For 13 crystals of space group I-4, the formation energy, elastic constant C13, mean nearest-neighbour distance and elastic constant C12 listed here were calculated with SevenNet-l3i5, using SevenNet.

```
crystal     formation energy (eV/atom)  C13 (GPa)  mean nearest-neighbour distance (Å)  C12 (GPa)
Sc2CdTe4                         -0.83         18                                2.818         18
ScAlCdTe4                        -0.66         17                                2.714         17
ZnCu2GeSe4                       -0.37         50                                2.430         50
MgBeSi2As4                       -0.23         54                                2.360         53
LiSiBSe4                         -0.52         25                                2.197         11
BaSrTiSnO6                       -2.65        104                                2.154         77
YGaIn2N4                         -0.41        120                                2.080        118
GaIn2AsN4                         0.17        107                                2.042        114
LaScTaNbO8                       -3.06         84                                1.975        164
LaScTa2O8                        -3.14         83                                1.972        160
ZrHfNbAlO8                       -3.05        113                                1.913        185
NaCuRe2O8                        -1.47         39                                1.826         46
YNbSi2O8                         -2.80        145                                1.752        173
```

- A higher elastic constant C13 is, for the most part, accompanied by a higher elastic constant C12.
- For BaSrTiSnO6, the elastic constant C13 of 104 GPa exceeds the 83 GPa of LaScTa2O8, yet its elastic constant C12 is lower, 77 GPa against 160 GPa, contrary to the trend.
- YGaIn2N4 and LaScTaNbO8 likewise run against the tendency, since YGaIn2N4 combines a higher elastic constant C13 (120 GPa versus 84 GPa for LaScTaNbO8) with an elastic constant C12 of 118 GPa, which is lower than the 164 GPa found for LaScTaNbO8.
- The elastic constant C12 ranges from 11 GPa for LiSiBSe4 to 185 GPa for ZrHfNbAlO8.